Crystals that contain indium: calculated formation energies

For this exercise we take 10 crystals that contain indium and tabulate their formation energies, values that were calculated with PBEsol using GPAW. The mean atomic mass in the table is not a result of the calculations but follows directly from the formula.

| crystal | structure | formation energy (eV/atom) | mean atomic mass (u) |
|---|---|---|---|
| In3Cu4Au | P-6m2 | 0.18 | 99 |
| AlIn4BBi4P2 | C222 | 0.17 | 116 |
| In2B2As3P | Pmm2 | 0.16 | 63 |
| AlInBi2 | F-43m | 0.08 | 140 |
| AlIn3Bi2Sb2 | Cm | -0.01 | 129 |
| NaInPtPb | F-43m | -0.20 | 135 |
| In8AgAuPd2 | P422 | -0.27 | 120 |
| AlIn2P3 | I-4m2 | -0.33 | 58 |
| InAuPdSb | P3m1 | -0.34 | 135 |
| AlInSe3 | P6_3/mmc | -0.55 | 76 |

Of all the crystals in the table, In3Cu4Au has the highest formation energy, 0.18 eV/atom, and AlInSe3 the lowest, -0.55 eV/atom. If we compare the mean atomic mass with the formation energy, no clear pattern emerges from these crystals. The 3 crystals that contain bismuth have a mean formation energy of 0.08 eV/atom, while the others average -0.19 eV/atom.